# Table of effective electron mass and minimum optical phonon frequency for crystals of space group P-6m2

This table lists effective electron mass and minimum optical phonon frequency for 10 crystals of space group P-6m2. All values were calculated with PBE in VASP.

| crystal | electron mass (mₑ) | min. optical phonon at Γ (cm⁻¹) |
|---|---|---|
| YBe2N2Cl | 1.060 | −30 |
| La2Se2S | 0.922 | −55 |
| Sr2TlAsI2 | 0.860 | 30 |
| KSrCO3F | 0.612 | 66 |
| KCaCO3F | 0.611 | 77 |
| Ca3Se2S | 0.566 | 71 |
| Lu2BeP2S | 0.563 | 12 |
| Cs3HBr2 | 0.438 | 16 |
| Al2GaInO6 | 0.252 | −195 |
| In3BrCl2 | 0.239 | 19 |

The minimum optical phonon frequency ranges from −195 cm⁻¹ for Al2GaInO6 to 77 cm⁻¹ for KCaCO3F. Sorting by minimum optical phonon frequency gives no clear order in effective electron mass. Read a negative phonon frequency in this table as an imaginary one. An imaginary frequency indicates that the crystal is not stable in the listed structure.